**Table of computed minimum direct gap and surface energy for films with (001) faces that contain oxygen**

For 17 films with (001) faces that contain oxygen, the table reports the minimum direct gap and surface energy. All entries come from r2SCAN calculations that we run in VASP 6.6.1.

```json
[
  {"crystal": "CsClO4(001)", "crystal structure": "F-43m", "film": "8.1 Å", "minimum direct gap (eV)": 6.423, "surface energy (J/m²)": 0.1},
  {"crystal": "SrWO4(001)", "crystal structure": "I4_1/a", "film": "11.8 Å", "minimum direct gap (eV)": 4.769, "surface energy (J/m²)": 0.5},
  {"crystal": "LaNbO4(001)", "crystal structure": "I4_1/a", "film": "5.9 Å", "minimum direct gap (eV)": 4.688, "surface energy (J/m²)": 0.8},
  {"crystal": "SrHfO3(001)", "crystal structure": "Pnma", "film": "11.5 Å", "minimum direct gap (eV)": 4.242, "surface energy (J/m²)": 1.5},
  {"crystal": "KTcO4(001)", "crystal structure": "I4_1/a", "film": "9.4 Å", "minimum direct gap (eV)": 3.798, "surface energy (J/m²)": 0.2},
  {"crystal": "CaMoO4(001)", "crystal structure": "I4_1/a", "film": "8.5 Å", "minimum direct gap (eV)": 3.757, "surface energy (J/m²)": 0.6},
  {"crystal": "HfO2(001)", "crystal structure": "Pbca", "film": "5.1 Å", "minimum direct gap (eV)": 3.756, "surface energy (J/m²)": 1.8},
  {"crystal": "Sc2TaNbO8(001)", "crystal structure": "Immm", "film": "6.8 Å", "minimum direct gap (eV)": 3.691, "surface energy (J/m²)": 0.5},
  {"crystal": "Na2Be2O3(001)", "crystal structure": "P2_1/c", "film": "12.3 Å", "minimum direct gap (eV)": 3.669, "surface energy (J/m²)": 0.9},
  {"crystal": "Ta2O5(001)", "crystal structure": "C2/c", "film": "5.4 Å", "minimum direct gap (eV)": 3.231, "surface energy (J/m²)": 1.7},
  {"crystal": "TaAlO4(001)", "crystal structure": "P2/c", "film": "4.9 Å", "minimum direct gap (eV)": 3.183, "surface energy (J/m²)": 1.5},
  {"crystal": "NbInO4(001)", "crystal structure": "P2/c", "film": "10.3 Å", "minimum direct gap (eV)": 3.154, "surface energy (J/m²)": 1.4},
  {"crystal": "BaO(001)", "crystal structure": "rock salt", "film": "8.4 Å", "minimum direct gap (eV)": 2.532, "surface energy (J/m²)": 0.4},
  {"crystal": "MgGeO2(001)", "crystal structure": "Pnma", "film": "10.1 Å", "minimum direct gap (eV)": 2.258, "surface energy (J/m²)": 0.5},
  {"crystal": "PbO2(001)", "crystal structure": "rutile", "film": "3.4 Å", "minimum direct gap (eV)": 1.528, "surface energy (J/m²)": 0.9},
  {"crystal": "Ba2PdO3(001)", "crystal structure": "Immm", "film": "13.2 Å", "minimum direct gap (eV)": 0.757, "surface energy (J/m²)": 0.5},
  {"crystal": "MoO2(001)", "crystal structure": "Fd-3m", "film": "8.1 Å", "minimum direct gap (eV)": 0.262, "surface energy (J/m²)": -0.2}
]
```

The highest surface energy belongs to HfO2(001) (1.8 J/m²) and the lowest surface energy to MoO2(001) (-0.2 J/m²). In this set, the surface energy does not follow the minimum direct gap in any evident way. The 3 crystals that contain tantalum have a mean surface energy of 1.2 J/m², and the remaining ones a mean surface energy of 0.7 J/m².